## Films with (010) faces: mean nearest-neighbour distance, surface energy and work function

The table below gives calculated values of the mean nearest-neighbour distance, surface energy and work function for 11 films with (010) faces. All calculations used PBEsol as implemented in GPAW.

| crystal | crystal structure | film | mean nearest-neighbour distance (Å) | surface energy (J/m²) | work function (eV) |
|---|---|---|---|---|---|
| Hf4ZnSn(010) | C2/m | 7.3 Å | 2.8682 | 2.0 | 3.76 |
| AgAu(010) | Pmmn | 12.1 Å | 2.8484 | 1.2 | 4.71 |
| SrCaCdPt2(010) | Imm2 | 5.8 Å | 2.7275 | 1.0 | 3.51 |
| TaTe2(010) | C2/m | 7.2 Å | 2.6402 | 0.7 | 4.94 |
| ScNbSiGe(010) | Pmc2_1 | 15.5 Å | 2.5624 | 2.4 | 4.15 |
| Al5Cu3Ir(010) | Imm2 | 13.0 Å | 2.4923 | 1.2 | 4.55 |
| TiSe(010) | Pnma | 6.8 Å | 2.4599 | 1.2 | 4.04 |
| TiPtSi(010) | Pnma | 7.6 Å | 2.4479 | 2.5 | 4.72 |
| Mn2AsP(010) | Pmc2_1 | 11.8 Å | 2.2718 | 2.2 | 3.78 |
| HfTiNb2C4(010) | C2/m | 4.7 Å | 2.1456 | 3.8 | 3.89 |
| ZrHf2WC4(010) | C2/m | 6.4 Å | 2.1079 | 3.3 | 3.70 |

The surface energy ranges from 0.7 J/m² for TaTe2(010) to 3.8 J/m² for HfTiNb2C4(010). With few exceptions, the surface energy is lower where the mean nearest-neighbour distance is larger.

One departure from this trend involves Hf4ZnSn(010) and TaTe2(010): although the mean nearest-neighbour distance of Hf4ZnSn(010) is larger (2.8682 Å versus 2.6402 Å), its surface energy, 2.0 J/m², is higher than that of TaTe2(010), 0.7 J/m². Of the crystals in the table, 3 contain hafnium. Their mean surface energy is 3.0 J/m², whereas that of the others is 1.6 J/m². The mean nearest-neighbour distance hardly distinguishes TiSe(010) (2.4599 Å) from TiPtSi(010) (2.4479 Å), but the surface energy does, at 1.2 J/m² and 2.5 J/m².